### Computed band gap, effective hole mass and effective electron mass of crystals that contain aluminium

Calculations with rSCAN in Quantum ESPRESSO provided the band gap, effective hole mass and effective electron mass of the 7 crystals that contain aluminium collected in the following table. The atomic positions and cell shapes were taken from earlier relaxations carried out with r2SCAN. The mean atomic mass requires no calculation of the crystal, since it is fixed by the chemical formula.

```json
[
  {"crystal": "YScAl2N4", "structure": "Cm", "band gap (eV)": 1.45, "hole mass (mₑ)": 0.53, "electron mass (mₑ)": 0.396, "mean atomic mass (u)": 30.5},
  {"crystal": "YAl3N4", "structure": "Pm-3m", "band gap (eV)": 2.08, "hole mass (mₑ)": 0.42, "electron mass (mₑ)": 0.269, "mean atomic mass (u)": 28.2},
  {"crystal": "ScAl3N4", "structure": "Pm-3m", "band gap (eV)": 2.59, "hole mass (mₑ)": 0.43, "electron mass (mₑ)": 0.399, "mean atomic mass (u)": 22.7},
  {"crystal": "La2ScAlO6", "structure": "I4/m", "band gap (eV)": 3.92, "hole mass (mₑ)": 1.00, "electron mass (mₑ)": 0.572, "mean atomic mass (u)": 44.6},
  {"crystal": "AlBN2", "structure": "P3m1", "band gap (eV)": 4.24, "hole mass (mₑ)": 0.85, "electron mass (mₑ)": 0.931, "mean atomic mass (u)": 16.5},
  {"crystal": "CaHfAl2O6", "structure": "R32", "band gap (eV)": 4.27, "hole mass (mₑ)": 0.96, "electron mass (mₑ)": 0.862, "mean atomic mass (u)": 36.9},
  {"crystal": "Al5BN6", "structure": "P3m1", "band gap (eV)": 4.47, "hole mass (mₑ)": 0.78, "electron mass (mₑ)": 0.342, "mean atomic mass (u)": 19.1}
]
```

The table shows a tendency for the effective hole mass to increase along with the effective electron mass, such that crystals with a larger effective electron mass mostly have a larger effective hole mass. ScAl3N4 and Al5BN6 do not follow the tendency. The effective electron mass is 0.399 mₑ for ScAl3N4 and 0.342 mₑ for Al5BN6, so larger for ScAl3N4, while the effective hole mass of ScAl3N4 (0.43 mₑ) is smaller than that of Al5BN6 (0.78 mₑ). Calculations of this kind do not establish whether all of these crystals can be synthesized, and some of them exist only as theoretical structures.